PET-MAD-S 1.6 calculations in UPET 0.3.1 gave the density, mean nearest-neighbour distance, lattice parameter c and lattice parameter b listed here for 15 crystals of space group Ccce.

```
crystal  density (g/cm³)  mean nearest-neighbour distance (Å)   c (Å)  b (Å)
Ag4Bi               9.93                               2.8507  4.9603  15.13
AuSi4               6.39                               2.4269  5.6090  10.41
PtGe4               9.05                               2.5727  5.8710  10.31
AuGe4               8.46                               2.5965  5.9044  10.85
Cd4Au               9.50                               2.8174  5.9896  12.99
In4Cu               7.49                               2.7113  6.1748  12.13
In4Au               8.87                               2.8450  6.3497  12.29
IrSn4               9.55                               2.7523  6.3559  11.51
PdSn4               7.97                               2.8054  6.4263  11.69
PtSn4               9.26                               2.7987  6.4321  11.62
AuSn4               8.72                               2.8827  6.5294  12.01
PtPb4              12.08                               2.9119  6.6983  12.55
PdPb4              11.09                               2.9072  6.7185  12.40
AuBi4              11.46                               2.9710  6.7742  12.91
AuPb4              11.52                               2.9900  6.8746  12.51
```

On the whole, the mean nearest-neighbour distance is larger where the lattice parameter b is larger. Compare Ag4Bi and AuPb4: the lattice parameter b of Ag4Bi is larger (15.13 Å against 12.51 Å), but its mean nearest-neighbour distance is smaller (2.8507 Å against 2.9900 Å).

A further exception: with 12.99 Å against 12.40 Å, Cd4Au has a larger lattice parameter b than PdPb4, yet a smaller mean nearest-neighbour distance (2.8174 Å against 2.9072 Å). At 15.13 Å, the lattice parameter b of Ag4Bi is the largest in the table. At 10.31 Å, that of PtGe4 is the smallest.